### Table of density of states near the Fermi level and density for crystals that contain aluminium

We consider 10 crystals that contain aluminium. For each of them, density of states near the Fermi level and density were calculated with PBEsol, using SIESTA 5.4.2.

| crystal | DOS within 0.2 eV of the Fermi level (states/eV per atom) | density (g/cm³) |
|---|---|---|
| Mn3AlC (Pm-3m) | 0.7 | 6.31 |
| TiAlPt2 (P4/mmm) | 0.7 | 13.19 |
| TiNbAl2 (Pmmm) | 0.7 | 5.00 |
| TaNbAlMo3 (Cmm2) | 0.5 | 10.19 |
| ScAlCdCu (F-43m) | 0.4 | 6.12 |
| Al3Ag (Cu3Au type) | 0.3 | 4.78 |
| YAl2Si2 (P-3m1) | 0.3 | 3.36 |
| ScAl3 (Cu3Au type) | 0.3 | 3.10 |
| SrAl4 (I4/mmm) | 0.3 | 2.98 |
| Sc2Al2As3N (I4/mmm) | 0.2 | 4.58 |

There is a general trend between the density of states near the Fermi level and the density. It is not strict, but a higher density of states near the Fermi level mostly means a higher density. SrAl4 and Sc2Al2As3N run against this tendency. Although SrAl4 has the higher density of states near the Fermi level (0.3 states/eV per atom, compared with 0.2 states/eV per atom for Sc2Al2As3N), its density of 2.98 g/cm³ is lower than the 4.58 g/cm³ of Sc2Al2As3N. For TiAlPt2 the density is 13.19 g/cm³, the highest value in the table. For SrAl4 it is 2.98 g/cm³, the lowest value.